### Table of minimum direct gap and formation energy for crystals that contain lanthanum

Calculations with r2SCAN in VASP 6.6.1 gave minimum direct gap and formation energy for 16 crystals that contain lanthanum. The table collects the results.

| crystal | structure | minimum direct gap (eV) | formation energy (eV/atom) |
|---|---|---|---|
| La2ScAlO6 | R-3 | 5.0 | −3.77 |
| La3LuO6 | Pm | 4.4 | −3.75 |
| KLaZrHfO6 | I-4 | 4.4 | −3.58 |
| KLaTi2O6 | P4/mmm | 2.5 | −3.40 |
| LaAlO3 | P6_3/mmc | 4.0 | −3.39 |
| LiLaHfTiO6 | F-43m | 2.9 | −3.38 |
| LaMgAlO4 | Aem2 | 3.2 | −3.20 |
| LaAl2BiO6 | I-42m | 3.1 | −2.99 |
| CsLaSi2O6 | P4/mmm | 2.1 | −2.57 |
| LaAlAu2O4 | C2/m | 1.9 | −2.09 |
| La2Se2S | P-6m2 | 1.9 | −2.09 |
| La3Ge2N3O4 | I-4m2 | 1.5 | −2.05 |
| NaLaCo4O8 | F-43m | 1.8 | −1.75 |
| LaN | rock salt | 0.2 | −1.59 |
| LaPtSb | half-Heusler | 0.3 | −1.31 |
| La2BeSb2Te | P-6m2 | 1.2 | −0.83 |

At −0.83 eV/atom, La2BeSb2Te has the highest formation energy in the table. At the other end stands La2ScAlO6, with −3.77 eV/atom. A larger minimum direct gap mostly goes with a lower formation energy. This is a tendency, not a strict rule. One exception is LaMgAlO4. Its minimum direct gap of 3.2 eV exceeds the 2.5 eV of KLaTi2O6. Its formation energy, −3.20 eV/atom, is nevertheless higher than the −3.40 eV/atom of KLaTi2O6. In the table, 12 crystals contain oxygen. Their mean formation energy is −2.99 eV/atom, against −1.46 eV/atom for the rest. Whether these crystals can all be made is not shown by such calculations. Some are purely hypothetical.